**Elastic constant C44 and elastic constant C13 of crystals that contain mercury**

For 10 crystals that contain mercury, the table gives the elastic constant C44 and elastic constant C13, as calculated with PBEsol in VASP.

| crystal | C44 (GPa) | C13 (GPa) |
|---|---|---|
| MgZnHgO3 (P3m1) | 20 | 85.30 |
| ZnHg2S3 (I-4m2) | 29 | 58.32 |
| Cd4HgS5 (R3m) | 15 | 44.57 |
| Hg6SeS5 (P3m1) | 13 | 42.23 |
| Hg2SeS (R3m) | 13 | 39.95 |
| MgHg2Te2S (P3m1) | 12 | 30.49 |
| Cd3HgTe3S (R3m) | 13 | 29.65 |
| ZnHg2Te3 (P3m1) | 15 | 29.28 |
| K4HgAs2 (R-3m) | 5 | 7.57 |
| LiHgC12 (P6/mmm) | 1 | −0.39 |

The elastic constant C44 tends to be higher where the elastic constant C13 is higher. Counterexample: Hg6SeS5 and ZnHg2Te3. Elastic constant C13: 42.23 GPa and 29.28 GPa. Elastic constant C44: 13 GPa and 15 GPa. So Hg6SeS5 has the higher elastic constant C13 and yet the lower elastic constant C44. The 3 crystals that contain zinc have a mean elastic constant C13 of 57.63 GPa, the others one of 27.72 GPa.